# Density and formation energy for a set of crystals of space group Ima2 that contain germanium

The table below lists the density and formation energy of 7 crystals of space group Ima2 that contain germanium, all calculated at the PBEsol level with GPAW.

| crystal | density (g/cm³) | formation energy (eV/atom) |
|---|---|---|
| CdCuGe | 8.3 | 0.067 |
| GeSnN2 | 6.6 | −0.009 |
| FeSiGe | 6.7 | −0.256 |
| ZrWGe | 11.3 | −0.261 |
| GeSnSeS3 | 4.6 | −0.320 |
| Na3AlGeSe | 2.8 | −0.451 |
| GeO2 | 3.0 | −1.608 |

The density is highest for ZrWGe, with 11.3 g/cm³, and lowest for Na3AlGeSe, with 2.8 g/cm³. In most cases, the crystal with the higher formation energy of a given pair is also the one with the higher density.

Compare GeSnN2 with ZrWGe. With −0.009 eV/atom against −0.261 eV/atom, GeSnN2 has a higher formation energy, yet its density of 6.6 g/cm³ is lower than the 11.3 g/cm³ of ZrWGe. FeSiGe and ZrWGe have almost the same formation energy (−0.256 eV/atom and −0.261 eV/atom), but clearly different densities: 6.7 g/cm³ and 11.3 g/cm³.